**A table of crystals that contain zinc with their band gap and volume per atom**

Each row is one of 12 crystals that contain zinc. The band gap and volume per atom come from calculations with PBEsol. The program was VASP.

```
crystal       structure  band gap (eV)  volume per atom (Å³)
MgZn2Be2O5           Cm          2.273                 9.582
ZnCu2SiSe2S2         C2          0.824                19.108
Mg2ZnCdO4          P4mm          0.603                10.597
LiZnSb           P6_3mc          0.372                19.826
ZnCdCu4Sn2S8      P-42m          0.000                20.103
LuZnInNi          F-43m          0.000                16.855
Zn6SeS5            C2/m          0.000                16.246
Zn3CuO4           Pm-3m          0.000                 9.603
ZnCu2P2          I4/mmm          0.000                14.249
Zn2CuO3              Cm          0.000                11.624
Hf2Ti2ZnAu           Cm          0.000                17.698
Ba2ZnCuO4        P4/mmm          0.000                17.061
```

The largest volume per atom belongs to ZnCdCu4Sn2S8, with 20.103 Å³. The smallest volume per atom belongs to MgZn2Be2O5, with 9.582 Å³. The volume per atom says little about the band gap here. The two do not follow each other in any clear way. Take the averages. The 5 crystals that contain oxygen come to 11.693 Å³ in volume per atom, and the rest to 17.726 Å³. Not all of these crystals are known to be makeable. Some exist only on paper, and these calculations do not settle the matter.